Below are 17 crystals that contain platinum with their densities of states near the Fermi level. We computed them with r2SCAN+rVV10, using the unnamed plane-wave code. Before the calculations, the structures were relaxed with PBE. Mean atomic masses come from the formulas, not from the calculations.

| crystal | structure | mean atomic mass (u) | DOS within 0.2 eV of the Fermi level (states/eV per atom) |
|---|---|---|---|
| Pd3PtSi2Ge2 | Amm2 | 89.47 | 0.212 |
| Pt3Te2Se4 | C2/m | 128.48 | 0.221 |
| PdPtSi2 | P2_1/m | 89.42 | 0.234 |
| Pt3IrSi3Ge | Pm | 116.79 | 0.238 |
| PdPt3Si3Ge | Pm | 106.07 | 0.248 |
| Ni3PtSi2Ge2 | Amm2 | 71.57 | 0.274 |
| CoPt3Si3Ge | Pm | 100.13 | 0.278 |
| NiPt3Si3Ge | Pm | 100.10 | 0.286 |
| Co3PtSi2Ge2 | Amm2 | 71.66 | 0.323 |
| PtRu3Si2Ge2 | Amm2 | 87.47 | 0.367 |
| NiPtSi | P3m1 | 93.95 | 0.377 |
| Fe4Co3Pt | P4/mmm | 74.41 | 0.693 |
| Mn5Pt2Re | P4/mmm | 106.38 | 0.770 |
| Co2PdPt | Pmmm | 104.84 | 0.806 |
| CuAuPtRu | Pmm2 | 139.17 | 0.833 |
| PdPtF6 | R-3 | 51.94 | 1.068 |
| NiPtRu2 | C2/m | 113.98 | 1.421 |

In this set, the density of states near the Fermi level does not follow the mean atomic mass in any clear way. PdPt3Si3Ge and Co2PdPt match closely in mean atomic mass, at 106.07 u and 104.84 u. In density of states near the Fermi level they differ clearly, at 0.248 states/eV per atom and 0.806 states/eV per atom. Of all crystals here, NiPtRu2 has the highest density of states near the Fermi level (1.421 states/eV per atom) and Pd3PtSi2Ge2 the lowest density of states near the Fermi level (0.212 states/eV per atom).